r2SCAN calculations in the unnamed code supply the electron affinity, surface energy, band gap and ionisation energy for the 14 films with (010) faces that contain oxygen of this table.

| crystal | crystal structure | film | electron affinity (eV) | surface energy (J/m²) | band gap (eV) | ionisation energy (eV) |
|---|---|---|---|---|---|---|
| TiO2(010) | Pbca | 13.9 Å | 5.383 | 1.14 | 2.7 | 8.1 |
| Ag2O3(010) | Fdd2 | 6.5 Å | 6.547 | 1.22 | 0.3 | 6.8 |
| Nb2Cu3O8(010) | P-1 | 4.8 Å | 7.090 | 1.39 | 1.1 | 8.2 |
| SrZnO2(010) | Pnma | 5.0 Å | 2.589 | 1.56 | 1.5 | 4.1 |
| ScIn2Cu3O6(010) | C2/m | 9.8 Å | 3.491 | 1.06 | 0.9 | 4.4 |
| TiZnO3(010) | Pna2_1 | 5.1 Å | 3.410 | 1.22 | 3.4 | 6.8 |
| TaVO5(010) | P2_1/m | 9.3 Å | 5.165 | 0.80 | 1.5 | 6.7 |
| CaO2(010) | C2/c | 5.3 Å | 1.079 | 1.51 | 2.1 | 3.2 |
| Sc2TiSiO7(010) | Cm | 13.0 Å | 2.222 | 1.39 | 4.3 | 6.5 |
| MgZnO2(010) | C2/m | 4.5 Å | 3.930 | 2.21 | 0.6 | 4.5 |
| SiO2(010) | Pna2_1 | 10.7 Å | 3.824 | 2.16 | 4.4 | 8.3 |
| Al2SiGeO7(010) | Cm | 3.9 Å | 4.110 | 2.38 | 1.8 | 6.0 |
| Li2O(010) | Pnma | 6.2 Å | 0.997 | 0.87 | 3.0 | 4.0 |
| HfO2(010) | Pnma | 4.9 Å | 2.673 | 1.08 | 5.1 | 7.8 |

At 2.38 J/m², the surface energy of Al2SiGeO7(010) is the highest in the table. That of TaVO5(010), at 0.80 J/m², is the lowest. Across these crystals, the band gap gives no clear guide to the surface energy.